The table below lists the minimum direct gaps of 15 crystals that contain gallium, calculated at the HSE06 level with VASP. Prior to these calculations, all structures were relaxed with r2SCAN. The mean atomic mass given in the table follows from the composition alone and does not depend on the calculations.

| crystal | structure | mean atomic mass (u) | minimum direct gap (eV) |
|---|---|---|---|
| Ga3SbAs2 | P3m1 | 80.13 | 0.245 |
| Ga5P4N | Imm2 | 48.65 | 1.174 |
| Al3GaSb4 | P-43m | 79.71 | 1.323 |
| Al5GaSb6 | P3m1 | 77.93 | 1.371 |
| AlGaCu2Te2Se2 | C2 | 79.62 | 1.506 |
| AlGaIn2AsP3 | Amm2 | 61.77 | 1.587 |
| AlGaInP3 | Imm2 | 50.74 | 2.319 |
| ScGaIn2N4 | Cm | 50.04 | 2.603 |
| YScGaN3 | Imm2 | 40.93 | 2.705 |
| Al2GaInN4 | Amm2 | 36.82 | 2.899 |
| GaAgSiSe4 | I-4 | 74.51 | 2.905 |
| YV2GaO8 | I-4 | 32.38 | 3.384 |
| Al2Ga3N5 | Imm2 | 33.32 | 3.813 |
| Ga3B2N5 | I-4m2 | 30.08 | 4.337 |
| GaBN2 | P-4m2 | 27.14 | 4.875 |

- A smaller minimum direct gap is mostly found in crystals whose mean atomic mass is higher.
- Not all pairs follow the trend. For GaAgSiSe4, the mean atomic mass is higher than for Ga5P4N (74.51 u against 48.65 u), while the minimum direct gap of GaAgSiSe4 (2.905 eV) is larger than that of Ga5P4N (1.174 eV).
- A mean minimum direct gap of 0.980 eV is found for the 3 crystals that contain antimony, against 2.842 eV for the remaining crystals.

These calculations do not establish that all of the crystals can be made. Some of them exist only on paper.